Using PBE in CP2K 2026.2, I worked out the ionisation energy, band gap and electron affinity for 6 films that contain rubidium, and these calculated values make up the table below. The geometries come from an earlier relaxation with r2SCAN.

| crystal | crystal structure | film | ionisation energy (eV) | band gap (eV) | electron affinity (eV) |
|---|---|---|---|---|---|
| Rb2PdC2(11-20) | P-3m1 | 5.3 Å | 1.524 | 0.875 | 0.65 |
| Rb2PtC2(11-20) | P-3m1 | 11.0 Å | 1.946 | 0.680 | 1.27 |
| Rb2Se(110) | antifluorite | 11.5 Å | 3.288 | 1.546 | 1.74 |
| RbBr(110) | rock salt | 14.9 Å | 5.402 | 3.691 | 1.71 |
| RbCl(001) | rock salt | 13.4 Å | 6.005 | 4.800 | 1.20 |
| Rb2SiF6(110) | Fm-3m | 12.2 Å | 8.059 | 6.644 | 1.42 |

- Rb2SiF6(110) comes out with the largest band gap in the table, 6.644 eV, whilst Rb2PtC2(11-20) has the smallest band gap, 0.680 eV.
- Crystals whose ionisation energy is higher mostly turn out to have a larger band gap as well.
- Rb2PtC2(11-20) goes against this. Its ionisation energy is higher than that of Rb2PdC2(11-20) (1.946 eV against 1.524 eV), yet its band gap is smaller (0.680 eV against 0.875 eV).